Calculations with CP2K at the PBE level have now been completed for 6 films with (010) faces, and the table gives their density of states near the Fermi level and work function. As input, the calculations used structures previously relaxed with PBEsol.

| crystal | crystal structure | film | DOS within 0.2 eV of the Fermi level (states/eV per atom) | work function (eV) |
|---|---|---|---|---|
| NbW(010) | Cmme | 6.8 Å | 0.983 | 4.858 |
| Al3NiRu2(010) | Cmmm | 18.5 Å | 0.353 | 4.841 |
| HfGe2(010) | Cmcm | 14.7 Å | 0.336 | 4.149 |
| HfMoSi(010) | Pnma | 6.9 Å | 0.584 | 3.979 |
| CdCuGe(010) | Ima2 | 9.5 Å | 0.388 | 3.929 |
| ScVB2(010) | P2_1/m | 6.1 Å | 0.708 | 3.644 |

Across these crystals, density of states near the Fermi level does not follow work function in any obvious way. At 4.858 eV, the work function of NbW(010) is the largest in the set, while ScVB2(010) comes lowest with 3.644 eV. Close in work function, at 4.858 eV and 4.841 eV, NbW(010) and Al3NiRu2(010) still lie well apart in density of states near the Fermi level, with 0.983 states/eV per atom and 0.353 states/eV per atom.